The volume per atom and density in this table come from PBE+D3(BJ) calculations in the unnamed code and cover 15 crystals of space group P3m1.

| crystal | volume per atom (Å³) | density (g/cm³) |
|---|---|---|
| ZrSn2Se2S4 | 23.203 | 4.889 |
| InCuI4 | 31.546 | 6.018 |
| Ta2W2Se7S | 20.251 | 8.982 |
| Zn3In2Te6 | 30.722 | 5.854 |
| Pt2Te2SeS | 20.961 | 9.987 |
| AlIn3TeSe3 | 29.826 | 5.122 |
| ZrSeS | 23.083 | 4.850 |
| VInSe2S2 | 20.465 | 5.245 |
| SnSbCl | 29.981 | 5.094 |
| Ta3RuSeS7 | 18.066 | 7.256 |
| Al3GaTe2Se2 | 27.360 | 4.277 |
| SiSeS | 19.302 | 3.989 |
| HfSn2Se2S4 | 23.207 | 5.582 |
| Ga3InSe3S | 24.777 | 4.968 |
| SnTeSe | 27.084 | 6.648 |

The highest density in the table belongs to Pt2Te2SeS (9.987 g/cm³), the lowest to SiSeS (3.989 g/cm³). Knowing the density of a crystal here tells you little about its volume per atom. The density follows from two numbers: the mean atomic mass and the volume per atom. Dividing the first (in u) by the second (in Å³) and multiplying by 1.6605 gives g/cm³.